A comparison of films that contain nitrogen by ionisation energy, band gap and electron affinity

The table below lists the ionisation energy, band gap and electron affinity of 12 films that contain nitrogen, all of which I calculated with PBEsol in GPAW 26.7.0. The crystal structures used here had already been relaxed with PBE.

```
crystal         crystal structure                     film  ionisation energy (eV)  band gap (eV)  electron affinity (eV)
InN(10-10)               wurtzite                   12.4 Å                   5.265            0.3                     5.0
GaIn2N3(100)               Cmc2_1                   15.6 Å                   5.277            0.4                     4.9
Ge2N2O(010)                Cmc2_1                    5.8 Å                   6.326            1.5                     4.8
Ga2PN(11-20)                    –    8 Å, N at the surface                   5.164            0.9                     4.3
ScGaN2(10-10)                R-3m                    3.6 Å                   4.341            0.6                     3.7
GaAl3N4(11-20)               P3m1                    4.7 Å                   5.469            1.8                     3.7
AlBN2(010)                     Cm                    5.3 Å                   5.038            1.9                     3.2
AlAuC2N4(010)                C2/m                    4.8 Å                   5.643            2.5                     3.1
AlN(10-10)               wurtzite                   13.5 Å                   5.710            2.7                     3.0
BN(11-20)                wurtzite                    7.7 Å                   6.577            3.9                     2.7
Y2Si3N4O3(100)            P-42_1m                    3.8 Å                   5.084            2.6                     2.5
ScGa3N4(10-10)                  –  11 Å, Sc at the surface                   3.598            1.4                     2.2
```

The band gap ranges from 0.3 eV for InN(10-10) to 3.9 eV for BN(11-20). Crystals with a larger band gap mostly have a smaller electron affinity, though this is a tendency and not a strict rule.

For AlAuC2N4(010) and ScGa3N4(10-10), the relation is reversed. The band gap of AlAuC2N4(010) is larger (2.5 eV against 1.4 eV), but its electron affinity is larger (3.1 eV against 2.2 eV). For the 5 crystals that contain gallium, I got a mean band gap of 1.0 eV, compared with 2.2 eV for all other crystals in the table.